Volume per atom, lattice parameter b and band gap of crystals of space group P-1 that contain silicon

This covers 6 crystals of space group P-1 that contain silicon. For each one the table gives volume per atom, lattice parameter b and band gap, calculated with PBEsol in Quantum ESPRESSO.

```
crystal,volume per atom (Å³),b (Å),band gap (eV)
Si4GeC,16.7,6.2352,0.35
ZrTiSi4,15.2,5.1038,0.00
Na4SiO4,12.9,5.5914,3.26
Al2Fe3Si3,11.9,6.2675,0.23
Hf2SiGeO8,10.3,5.3735,2.86
HfSi2GeO8,9.2,5.2073,2.76
```

There is no clear trend between volume per atom and lattice parameter b in these crystals. Al2Fe3Si3 has the largest lattice parameter b, at 6.2675 Å. ZrTiSi4 has the smallest, at 5.1038 Å. Of these crystals, 3 contain oxygen. Their mean lattice parameter b is 5.3907 Å, against 5.8688 Å for the rest.